Using Quantum ESPRESSO with PBEsol, the minimum direct gap, ionisation energy and surface energy were calculated for 7 films with (001) faces, and the results are collected in the table below.

```
crystal        crystal structure    film  minimum direct gap (eV)  ionisation energy (eV)  surface energy (J/m²)
BaS2(001)                   Cmcm   6.0 Å                     2.03                   3.909                  0.343
ScGaN2(001)                Fd-3m   8.7 Å                     1.68                   4.290                  1.084
YN(001)                rock salt   7.3 Å                     0.23                   3.223                  1.141
ZnO(001)               rock salt   4.3 Å                     2.32                   5.287                  0.752
Sc3Ga2N5(001)               C2/m   9.8 Å                     0.90                   5.236                  1.901
Li2CO3(001)                 C2/c   5.6 Å                     5.09                   6.037                  0.197
LiCl(001)              rock salt  12.7 Å                     5.96                   7.052                  0.176
```

Among these crystals, the surface energy is highest for Sc3Ga2N5(001) (1.901 J/m²) and lowest for LiCl(001) (0.176 J/m²). In most cases, a crystal with a higher surface energy has a smaller minimum direct gap. ZnO(001) and BaS2(001) go against this tendency. ZnO(001) has the higher surface energy of the two (0.752 J/m² against 0.343 J/m²), but its minimum direct gap (2.32 eV) is larger than that of BaS2(001) (2.03 eV). A mean surface energy of 1.375 J/m² is found for the 3 crystals that contain nitrogen, while the other crystals have a mean of 0.367 J/m².